All values of minimum optical phonon frequency, elastic constant C33 and shear modulus in the table refer to 16 crystals of three elements and were computed with SIESTA at the PBEsol+D3 level.

```
crystal	structure	min. optical phonon at Γ (cm⁻¹)	C33 (GPa)	shear modulus (GPa)
Mg2Zn3O5	R3m	55.82	218.9	36.7
CuAsN2	I-42d	83.46	208.9	58.1
CuSbN2	I-42d	63.53	187.4	35.2
LiInO2	R-3m	156.30	140.4	54.8
Zn2TeSe	P3m1	39.72	108.6	21.4
Zn3Te2Se	P3m1	29.15	96.3	21.2
LiInS2	R-3m	157.47	88.4	42.0
BiSbSe3	R3m	54.27	67.2	30.8
ZnSnSe2	R3m	35.92	63.0	15.9
P2Te2Se	R-3m	66.99	61.0	33.8
In2SeS	P6_3mc	23.47	58.3	18.1
In2TeSe	R3m	36.74	45.5	15.7
Al2TeSe	R3m	54.47	41.7	18.2
Rb4HCl3	P4/mmm	25.26	35.5	8.1
ZnGeBr6	R3	66.16	32.6	12.7
Rb3BrCl2	P-3m1	49.93	20.3	7.3
```

Across the table, the elastic constant C33 generally follows the shear modulus: where the shear modulus is higher, the elastic constant C33 is usually higher too. This trend does not hold for every pair, however. Of P2Te2Se and Zn3Te2Se, P2Te2Se has the higher shear modulus (33.8 GPa against 21.2 GPa), yet its elastic constant C33 (61.0 GPa) is lower than that of Zn3Te2Se (96.3 GPa). Of all entries, CuAsN2 shows the highest shear modulus, 58.1 GPa, and Rb3BrCl2 the lowest, 7.3 GPa.